Survey of change in volume per atom and distance to the site's neighbours in cadmium-doped crystals

We ran PBE calculations in GPAW for 18 cadmium-doped crystals. The table gives the resulting change in volume per atom and distance to the site's neighbours for each of them.

```
crystal      crystal structure                                                             defect  change in volume (%)  mean distance to neighbours (Å)
ZnAl4Cu                   I422                                         Cd-doped, cell of 24 atoms                 4.130                           2.7753
MnZn                 CsCl type                                         Cd-doped, cell of 32 atoms                 1.789                           2.7078
ZnS                     P6_3mc                                         Cd-doped, cell of 32 atoms                 1.641                           2.5049
Al4CuRh                   I422                                         Cd-doped, cell of 24 atoms                 1.587                           3.0384
Al2In2AsP3                 R3m                                         Cd-doped, cell of 32 atoms                 1.199                           2.6008
GaInAs2                  P-4m2                                         Cd-doped, cell of 32 atoms                 1.023                           2.6474
GaAs                  wurtzite                                         Cd-doped, cell of 36 atoms                 0.926                           2.6068
AlGa4As5                   R3m                                         Cd-doped, cell of 40 atoms                 0.883                           2.6040
GaSb               zinc blende                                         Cd-doped, cell of 32 atoms                 0.798                           2.7816
Ga2SbAs                   P3m1                                         Cd-doped, cell of 36 atoms                 0.724                           2.6948
AlGa4InSb6                P3m1                                         Cd-doped, cell of 36 atoms                 0.708                           2.8012
Al2Ga3InAs6               P3m1                                         Cd-doped, cell of 48 atoms                 0.635                           2.6146
NaH                     I4/mmm  Cd-doped, +1% biaxial strain in the (001) plane, cell of 32 atoms                 0.045                           2.3873
Ga2InAu2              P6_3/mmc                                         Cd-doped, cell of 30 atoms                −0.139                           2.8961
AlInSbAs                  Pmm2                                         Cd-doped, cell of 32 atoms                −0.321                           2.7370
In3AsP2                   P3m1                                         Cd-doped, cell of 24 atoms                −0.322                           2.6131
CaGe2                CdI2 type                                         Cd-doped, cell of 27 atoms                −0.338                           3.0669
InH2F                   P4/mmm                                         Cd-doped, cell of 32 atoms                −0.749                           1.9078
```

Sorting by change in volume per atom leaves the distance to the site's neighbours without a clear pattern. Splitting the table helps here: crystals that contain zinc (3 of them) average 2.520 % in change in volume per atom, the remaining ones 0.444 %. At the top of the range, the change in volume per atom of Cd-doped ZnAl4Cu is largest, at 4.130 %. At the bottom sits Cd-doped InH2F, with −0.749 %.